Below are 7 crystals that contain lithium. Their effective electron mass and minimum direct gap come from calculations with r2SCAN in the unnamed code. The relaxation of the structures was done beforehand, with PBEsol. We did not calculate the mean atomic mass. It comes directly from the formula of each crystal.

| crystal | structure | electron mass (mₑ) | mean atomic mass (u) | minimum direct gap (eV) |
|---|---|---|---|---|
| Li4Hg2SiGeO8 | Pm | 0.4 | 41 | 2.36 |
| Li4Zn2SiGeO8 | Pm | 0.4 | 24 | 4.20 |
| Li4Mg2SiGeO8 | Pm | 0.5 | 19 | 5.03 |
| Li2NbSbO6 | R-3 | 0.7 | 32 | 3.87 |
| LiAsP3HO10 | C2 | 0.9 | 21 | 5.01 |
| Li3Ag2F5 | Immm | 1.0 | 33 | 1.68 |
| Li7NbO6 | R3 | 2.8 | 17 | 4.52 |

In the table, the minimum direct gap ranges from 1.68 eV for Li3Ag2F5 to 5.03 eV for Li4Mg2SiGeO8. So Li4Mg2SiGeO8 has the largest minimum direct gap and Li3Ag2F5 the smallest minimum direct gap. In most cases, a larger minimum direct gap goes with a lower mean atomic mass. There may be exceptions. The trend does not hold for Li4Hg2SiGeO8 and Li3Ag2F5. Li4Hg2SiGeO8 has a minimum direct gap of 2.36 eV and Li3Ag2F5 one of 1.68 eV. Still, the mean atomic mass of Li4Hg2SiGeO8 is higher: 41 u against 33 u.

We cannot tell from these calculations whether every crystal here can be made. Some are only on paper.